Each row of the table is one of 8 crystals that contain tin. The density and Poisson's ratio are given for each. The calculations used PBEsol and were run in the unnamed plane-wave code.

| crystal | structure | density (g/cm³) | Poisson's ratio |
|---|---|---|---|
| Si6GeSn3C2 | P3 | 4.5 | 0.2445 |
| GeSn3Se8 | C2 | 5.0 | 0.2586 |
| CuAg5Sn6 | R-3 | 8.3 | 0.3546 |
| NiCuPd2Sn4 | C2/m | 9.0 | 0.3555 |
| ScAuSn | half-Heusler | 9.1 | 0.2894 |
| NiAuSn4 | P4/mmm | 9.1 | 0.4276 |
| CuAg2Sn | Pm | 9.8 | 0.3754 |
| AgPd2Sn | P4/mmm | 11.1 | 0.3915 |

Start with the extremes. NiAuSn4 has the highest Poisson's ratio in the table, at 0.4276. Si6GeSn3C2 has the lowest, at 0.2445. There is a trend here. As the Poisson's ratio goes up, the density tends to go up too. Expect some exceptions. Here is a case that breaks the rule. NiCuPd2Sn4 has a Poisson's ratio of 0.3555, ScAuSn one of 0.2894. So the Poisson's ratio is higher for NiCuPd2Sn4. Its density is 9.0 g/cm³, though, and that is lower than 9.1 g/cm³ for ScAuSn. Compare two groups. Group one: the 3 crystals that contain silver, with a mean Poisson's ratio of 0.3738. Group two: the rest, with 0.3151.